## Table: distance to the site's neighbours and change in volume per atom for point defects in crystals that contain oxygen

I calculated the distance to the site's neighbours and change in volume per atom of 11 point defects in crystals that contain oxygen with PBEsol in the unnamed plane-wave code. The results are in the table.

| crystal | crystal structure | defect | mean distance to neighbours (Å) | change in volume (%) |
|---|---|---|---|---|
| Ag5Pb2O6 | P-31m | 16.7% N | 2.151 | -1.59 |
| Ba2CoO4 | Pnma | Fe-doped, cell of 28 atoms | 1.756 | -0.42 |
| LiNb3O8 | Cmcm | Pt-doped, cell of 48 atoms | 1.962 | -0.66 |
| SrCu2O3 | Cmmm | 16.7% F | 2.101 | 2.20 |
| LaTiO3 | Pnma | Mn-doped, cell of 40 atoms | 2.084 | 0.66 |
| Mg5ZnO6 | Amm2 | In-doped, cell of 48 atoms | 2.148 | 2.29 |
| CaZnO2 | P3m1 | 4.17% Cl | 2.417 | 2.52 |
| Ta2O5 | Pmmn | 2.5% Ge | 2.393 | 1.44 |
| MoBi6O12 | R-3 | S-doped, cell of 38 atoms | 2.579 | 4.67 |
| Ba3SrCo4O12 | Pm | 25% Fe | 1.854 | 0.48 |
| LaTa2AgO7 | I-4m2 | Nb-doped, cell of 44 atoms | 2.001 | -0.03 |

Of the crystals in the table, S-doped MoBi6O12 has the largest distance to the site's neighbours, 2.579 Å, and Fe-doped Ba2CoO4 the smallest distance to the site's neighbours, 1.756 Å. Crystals with a larger change in volume per atom mostly have a larger distance to the site's neighbours as well, though not without exceptions. Ba3SrCo4O12 with 25% Fe and Ag5Pb2O6 with 16.7% N go against this. The change in volume per atom of Ba3SrCo4O12 with 25% Fe is larger (0.48 % against -1.59 %), but its distance to the site's neighbours is smaller (1.854 Å against 2.151 Å).